**Computed mean nearest-neighbour distance, effective hole mass and effective electron mass of crystals that contain tellurium**

Calculated mean nearest-neighbour distance, effective hole mass and effective electron mass for 11 crystals that contain tellurium are given in the table. The calculations used AM05 as implemented in SIESTA.

| crystal | mean nearest-neighbour distance (Å) | hole mass (mₑ) | electron mass (mₑ) |
|---|---|---|---|
| Rb2TeCl6 (Fm-3m) | 2.83 | 2.26 | 0.64 |
| CaTe (rock salt) | 3.16 | 0.31 | 0.32 |
| Mg3Te2Se (P-3m1) | 2.88 | 0.31 | 0.22 |
| LiAlCd2Te4 (I-42m) | 2.69 | 0.32 | 0.14 |
| MgZn3Te2Se2 (P3m1) | 2.56 | 0.33 | 0.13 |
| NaAlCd2Te4 (I-42m) | 2.72 | 0.31 | 0.13 |
| SnPb3Te4 (P4/mmm) | 3.21 | 0.07 | 0.12 |
| BeCd3Te2Se2 (P3m1) | 2.60 | 0.23 | 0.09 |
| AlCd2AgTe4 (I-42m) | 2.70 | 0.25 | 0.09 |
| AlCd2CuTe4 (I-42m) | 2.65 | 0.22 | 0.09 |
| AlCd2AuTe4 (I-42m) | 2.70 | 0.15 | 0.05 |

Of the crystals listed, Rb2TeCl6 has the largest effective electron mass, at 0.64 mₑ, while AlCd2AuTe4 has the smallest, at 0.05 mₑ. The effective hole mass and the effective electron mass broadly rise together. Crystals with a larger effective hole mass mostly also have a larger effective electron mass.

An exception is MgZn3Te2Se2: its effective hole mass (0.33 mₑ) is larger than that of CaTe (0.31 mₑ), yet its effective electron mass (0.13 mₑ) is smaller than that of CaTe (0.32 mₑ). A mean effective electron mass of 0.10 mₑ is found for the 6 crystals that contain cadmium, compared with 0.29 mₑ for the remainder.